## Drude plasma energy, Young's modulus and density of states near the Fermi level of crystals that contain molybdenum: Calculated Values

For 14 crystals that contain molybdenum, the Drude plasma energy, Young's modulus and density of states near the Fermi level were calculated with r2SCAN using the unnamed plane-wave code, and the table gives the results. Unlike the other columns, the mean atomic mass follows directly from the formula.

```
crystal   structure  Drude plasma energy (eV)  Young's modulus (GPa)  DOS within 0.2 eV of the Fermi level (states/eV per atom)  mean atomic mass (u)
TaNbMo2        Cmmm                      7.58                    195                                                        0.7                 116.4
NbMo           Cmme                      7.46                    205                                                        0.6                  94.4
NbMo3          Cmmm                      7.45                    281                                                        0.5                  95.2
TaNbMo         P3m1                      7.19                    162                                                        0.9                 123.3
TaNbMo2        Cmm2                      7.19                    214                                                        0.7                 116.4
TaW2Mo         P4mm                      7.12                    327                                                        0.4                 161.1
TiNbMo2        Cmmm                      6.46                    172                                                        1.0                  83.2
Ti2MoCN2     I4/mmm                      6.38                    469                                                        0.4                  38.6
TiCu2Mo        Pmmm                      5.67                    130                                                        1.0                  67.7
AlCo2Mo      P4/mmm                      4.88                    373                                                        0.4                  60.2
Pd3Mo        I4/mmm                      4.83                    251                                                        0.7                 103.8
AgIrWMo        Pmm2                      4.81                    307                                                        0.7                 145.0
AlRu2Mo     Heusler                      3.88                    261                                                        0.9                  81.3
TaVMoP3        P3m1                      3.28                    330                                                        0.4                  70.1
```

Crystals with a higher density of states near the Fermi level mostly have a lower Young's modulus. AlRu2Mo and TaNbMo2 (Cmmm) run against this tendency: AlRu2Mo has the higher density of states near the Fermi level (0.9 states/eV per atom against 0.7 states/eV per atom), yet its Young's modulus is higher, 261 GPa against 195 GPa.

Such calculations leave open whether all of these crystals can be made. A few exist only on paper.